## How crystals of space group P3m1 compare in minimum direct gaps

The minimum direct gaps shown for these 8 crystals of space group P3m1 are calculated values, obtained with PBE in Quantum ESPRESSO 7.5. Mean atomic masses are fixed by the formula alone and are not outputs of the calculations.

```
crystal   mean atomic mass (u)  minimum direct gap (eV)
AlB2P3                   23.59                      1.5
Al7InN8                  25.98                      1.4
YGa2B3N6                 28.74                      1.2
ScAlGaN3                 30.61                      2.0
Al2BAs3                  48.26                      0.3
B3Sb2As                  58.48                      0.6
Zn5Hg3S8                 74.07                      0.5
Pb3TeSeS                143.37                      0.6
```

No other crystal in the table reaches the minimum direct gap of ScAlGaN3, 2.0 eV, and none falls below that of Al2BAs3, 0.3 eV. As a rule, though not without exceptions, the minimum direct gap is smaller where the mean atomic mass is higher. One pair that goes against it is Pb3TeSeS and Al2BAs3. Although Pb3TeSeS has the higher mean atomic mass, 143.37 u compared with 48.26 u, its minimum direct gap of 0.6 eV is larger than the 0.3 eV of Al2BAs3. ScAlGaN3 and Al7InN8 also go against the trend: ScAlGaN3 has the higher mean atomic mass, 30.61 u against 25.98 u, yet its minimum direct gap is larger than that of Al7InN8, 2.0 eV against 1.4 eV. A mean minimum direct gap of 1.5 eV for the 3 crystals that contain nitrogen stands against 0.7 eV for all the others.